We calculated the surface energy, ionisation energy and minimum direct gap of 14 films with (11-20) faces with PBE, using VASP, and collected the results in the table.

```
crystal            crystal structure    film  surface energy (J/m²)  ionisation energy (eV)  minimum direct gap (eV)
ZnGeO3(11-20)                    R-3  10.1 Å                    1.0                    7.29                      1.7
Cd4SeS3(11-20)                  P3m1   6.4 Å                    0.3                    6.00                      1.9
Mg4TeSe3(11-20)                  R3m   6.5 Å                    0.4                    5.67                      2.4
Cd3TeSe2(11-20)                 P3m1   6.7 Å                    0.2                    5.52                      1.4
AlInAs2(11-20)                   R3m   8.4 Å                    0.5                    5.16                      1.2
Al3GaSb4(11-20)                  R3m   4.4 Å                    0.4                    5.05                      1.4
Ca2Zn2SeS3(11-20)               P3m1  10.4 Å                    0.3                    5.04                      2.3
AlGaInSb3(11-20)                P3m1   4.5 Å                    0.3                    4.92                      1.3
AlGaSbAs(11-20)                 P3m1  10.6 Å                    0.4                    4.87                      0.9
Ge2SnTeSe2(11-20)               P3m1   6.2 Å                    0.3                    4.86                      0.9
Al3Ga2Sb5(11-20)                 R3m   8.8 Å                    0.5                    4.72                      1.1
GaInCu2O4(11-20)               P-3m1   8.0 Å                    0.7                    4.66                      0.2
VTlC2(11-20)                     R3m   3.5 Å                    1.2                    4.06                      0.4
Li3P(11-20)                 P6_3/mmc   8.5 Å                    0.7                    3.94                      0.9
```

The largest minimum direct gap in the table belongs to Mg4TeSe3(11-20) (2.4 eV), the smallest to GaInCu2O4(11-20) (0.2 eV). Compare the ionisation energy and minimum direct gap columns: a higher ionisation energy tends to go with a larger minimum direct gap. Not every pair follows this. For Cd3TeSe2(11-20) and Ca2Zn2SeS3(11-20) the ionisation energy is 5.52 eV and 5.04 eV, and the minimum direct gap is 1.4 eV and 2.3 eV, so Cd3TeSe2(11-20) has the higher ionisation energy but the smaller minimum direct gap. Compare Al3GaSb4(11-20) and Ca2Zn2SeS3(11-20): the ionisation energy is almost equal (5.05 eV against 5.04 eV), while the minimum direct gap is 1.4 eV against 2.3 eV. Take the 5 crystals that contain selenium. Their mean minimum direct gap is 1.8 eV, against 1.0 eV for the others.